## Crystals of space group P-3m1 that contain germanium: elastic constant C44, elastic constant C11, mean nearest-neighbour distance and shear modulus

The table lists the elastic constant C44, elastic constant C11, mean nearest-neighbour distance and shear modulus of 8 crystals of space group P-3m1 that contain germanium, calculated with r2SCAN in the unnamed code.

| crystal | C44 (GPa) | C11 (GPa) | mean nearest-neighbour distance (Å) | shear modulus (GPa) |
|---|---|---|---|---|
| LaCd2Ge2 | 18 | 107.3 | 2.808 | 24.60 |
| LaMg2Ge2 | 33 | 95.4 | 2.815 | 29.01 |
| LaSi2Ge2 | 62 | 97.0 | 2.582 | 29.56 |
| Ge3SeS2 | 69 | 129.3 | 2.723 | 51.21 |
| SiGe5 | 53 | 162.1 | 2.426 | 58.59 |
| BaSr2MgGe2O8 | 52 | 173.9 | 1.932 | 61.33 |
| Mg2GeO4 | 69 | 182.3 | 1.848 | 68.44 |
| Ta2NbGe3 | 125 | 253.9 | 2.614 | 74.07 |

The shear modulus and the elastic constant C11 tend to rise together: a higher shear modulus usually goes with a higher elastic constant C11. The tendency does not hold for LaMg2Ge2 and LaCd2Ge2. Although the shear modulus of LaMg2Ge2 is higher (29.01 GPa against 24.60 GPa), its elastic constant C11 is lower (95.4 GPa against 107.3 GPa). The shear modulus ranges from 24.60 GPa for LaCd2Ge2 to 74.07 GPa for Ta2NbGe3. For the 3 crystals that contain lanthanum, the mean shear modulus comes to 27.72 GPa. The remaining crystals have a mean of 62.73 GPa.